The table below lists the volume per atom, shear modulus, density and band gap of 6 crystals of three elements, all calculated with PBE+D3 in Quantum ESPRESSO 7.5.

| crystal | structure | volume per atom (Å³) | shear modulus (GPa) | density (g/cm³) | band gap (eV) |
|---|---|---|---|---|---|
| BaLiCl3 | cubic perovskite | 23.1 | 20.4 | 3.6 | 4.32 |
| BaLiH3 | cubic perovskite | 12.5 | 40.8 | 3.9 | 2.36 |
| BaLiF3 | cubic perovskite | 13.0 | 43.1 | 5.2 | 6.68 |
| Ge2CO2 | I-4m2 | 12.4 | 48.5 | 5.1 | 1.45 |
| Al4P3N | P-43m | 17.4 | 57.1 | 2.6 | 0.57 |
| B4P3N | P-43m | 10.1 | 186.2 | 3.1 | 0.59 |

As a rule, though not a strict one, the crystals with a higher shear modulus are those with a smaller band gap. The tendency does not always hold. For BaLiF3 the shear modulus is 43.1 GPa, for BaLiCl3 it is 20.4 GPa. The band gap of BaLiF3 is 6.68 eV, which is larger than the 4.32 eV of BaLiCl3.